## Data set: mean nearest-neighbour distance and minimum direct gap of single layers that contain sulfur

We calculate the mean nearest-neighbour distance and minimum direct gap of 15 single layers that contain sulfur with PBE+D3(BJ), running the unnamed code, and collect the results in this table.

```
crystal        mean nearest-neighbour distance (Å)  minimum direct gap (eV)
TiSn3SeS7                                    2.501                    0.493
ZrHf2TiS8                                    2.497                    0.633
LuBiS2O                                      2.446                    0.849
Ge2SnSe3S3                                   2.506                    0.872
Hf4PtSe2S8                                   2.516                    0.881
Bi2S2O                                       2.501                    0.955
HfSn2SeS5                                    2.569                    1.018
Bi2Sb2Te5S                                   2.930                    1.042
Zr3HfS8                                      2.552                    1.092
Hf3SeS5                                      2.553                    1.119
ZrHf2S6                                      2.546                    1.236
In4TeSe2S                                    2.644                    1.294
AlGa2In3Se3S3                                2.491                    1.334
In3TeSeS                                     2.643                    1.501
Ga3SeS2                                      2.369                    2.330
```

In these data, the mean nearest-neighbour distance does not follow the minimum direct gap in any clear way. Bi2Sb2Te5S has the largest mean nearest-neighbour distance in the table, at 2.930 Å, and Ga3SeS2 has the smallest, at 2.369 Å.